Mean nearest-neighbour distance and surface energy in a set of films with (001) faces

The table lists the mean nearest-neighbour distance and surface energy of 18 films with (001) faces, calculated with PET-MAD-S 1.6 in UPET 0.3.1.

| crystal | crystal structure | film | mean nearest-neighbour distance (Å) | surface energy (J/m²) |
|---|---|---|---|---|
| LiAgF4(001) | P2_1/c | 8.1 Å | 1.8509 | 0.3 |
| CaZnF4(001) | I4_1/a | 5.5 Å | 1.9668 | 0.6 |
| TiN(001) | rock salt | 4.2 Å | 2.0556 | 1.5 |
| TiC(001) | rock salt | 6.4 Å | 2.1181 | 2.0 |
| Ta2NbC3(001) | I4/mmm | 13.5 Å | 2.1690 | 1.4 |
| ZnP2(001) | P4_32_12 | 4.6 Å | 2.2299 | 0.6 |
| RuP4(001) | P-1 | 4.7 Å | 2.2350 | 1.5 |
| YN(001) | rock salt | 17.2 Å | 2.3946 | 1.2 |
| PdSi(001) | Pnma | 6.2 Å | 2.4116 | 1.6 |
| TiSi2(001) | Cmcm | 5.4 Å | 2.4754 | 1.9 |
| SnS2(001) | Fd-3m | 10.6 Å | 2.5246 | 0.4 |
| ZrGe2(001) | Cmcm | 3.8 Å | 2.6117 | 1.2 |
| Rh3Te4(001) | C2/m | 17.8 Å | 2.6145 | 1.1 |
| TaW6(001) | C2/m | 7.0 Å | 2.6262 | 3.9 |
| Al2Cu(001) | Immm | 12.4 Å | 2.6439 | 1.2 |
| MgCuAs(001) | P4/nmm | 6.2 Å | 2.6700 | 0.7 |
| Ti6Al5Ga(001) | C2/m | 11.8 Å | 2.7772 | 1.9 |
| PbSe(001) | rock salt | 12.2 Å | 2.8334 | 0.2 |

In this table, the mean nearest-neighbour distance and the surface energy show no clear relation. With a mean nearest-neighbour distance of 2.6262 Å, TaW6(001) is very close to Al2Cu(001) (2.6439 Å), but its surface energy of 3.9 J/m² differs clearly from the 1.2 J/m² of Al2Cu(001).